Crystals that contain bromine: calculated density and minimum direct gap

For 7 crystals that contain bromine, the density and minimum direct gap given below were obtained from WC calculations performed with ABINIT 10.8.3.

| crystal | structure | density (g/cm³) | minimum direct gap (eV) |
|---|---|---|---|
| Cs2PdBr6 | Fm-3m | 4.747 | 0.66 |
| CsPbBr3 | cubic perovskite | 4.687 | 1.48 |
| CsBr2F | P4/mmm | 3.907 | 1.80 |
| RbBr | rock salt | 3.368 | 4.26 |
| NaBr | rock salt | 3.235 | 4.04 |
| LiBr | wurtzite | 2.921 | 4.82 |
| KBr | rock salt | 2.775 | 4.36 |

The highest density in the table is that of Cs2PdBr6, at 4.747 g/cm³, whereas KBr, at 2.775 g/cm³, has the lowest. In general, a higher density is accompanied by a smaller minimum direct gap. An exception is RbBr: its density (3.368 g/cm³) is higher than that of NaBr (3.235 g/cm³), yet its minimum direct gap (4.26 eV) is larger than that of NaBr (4.04 eV). The mean density is 4.447 g/cm³ for the 3 crystals that contain caesium and 3.075 g/cm³ for the rest of the set.